We calculated the minimum direct gap, electron affinity and ionisation energy of 14 films that contain silicon with PBE0@PBE in GPAW. The results are collected in the table below. The crystal structures were relaxed beforehand with a different method, PBEsol.

| crystal | crystal structure | film | minimum direct gap (eV) | electron affinity (eV) | ionisation energy (eV) |
|---|---|---|---|---|---|
| HfSiO4(110) | F-43m | 8.7 Å | 3.3 | 4.27 | 7.6 |
| SnSiO4(100) | Pmn2_1 | 5.9 Å | 3.9 | 5.43 | 9.3 |
| SiGe(100) | I-4m2 | 5.9 Å, H-capped | 2.8 | 2.63 | 5.4 |
| In2Si2O7(110) | C2/m | 15.6 Å | 5.1 | 4.15 | 9.1 |
| SiC(110) | zinc blende | 9.3 Å, H-capped | 3.6 | 2.47 | 6.1 |
| LaTaSi2O8(100) | I-4m2 | 6.9 Å | 6.0 | 3.00 | 8.8 |
| ZrSiO4(100) | I4_1/amd | 9.9 Å | 7.3 | 2.02 | 9.1 |
| Si2Ge3Sn(100) | I-4m2 | 4.0 Å, H-capped | 2.9 | 2.56 | 5.4 |
| Si5Ge(010) | Imm2 | 17.4 Å, H-capped | 2.0 | 3.18 | 5.2 |
| Si2N2O(010) | Cmc2_1 | 8.3 Å | 5.3 | 2.64 | 7.9 |
| K2SiF6(110) | Fm-3m | 5.7 Å | 9.7 | 0.85 | 10.5 |
| SiGeN2O(010) | Cc | 5.6 Å | 4.3 | 3.43 | 7.6 |
| SiS2(110) | I-42d | 7.6 Å | 4.2 | 3.70 | 7.9 |
| Si3Ge(001) | P2/m | 20.1 Å, H-capped | 1.8 | 3.20 | 5.0 |

- K2SiF6(110) has the largest minimum direct gap, 9.7 eV. Si3Ge(001) has the smallest, 1.8 eV.
- The table shows a tendency for the ionisation energy to increase with the minimum direct gap. Some crystals do not fit this tendency.
- The tendency does not hold for Si2N2O(010) and SnSiO4(100). For Si2N2O(010), the minimum direct gap is 5.3 eV and the ionisation energy is 7.9 eV. For SnSiO4(100), they are 3.9 eV and 9.3 eV. So Si2N2O(010) has the larger minimum direct gap but the lower ionisation energy.
- Split the table in two groups. The 5 crystals that contain germanium have a mean minimum direct gap of 2.8 eV, and all others have a mean of 5.4 eV.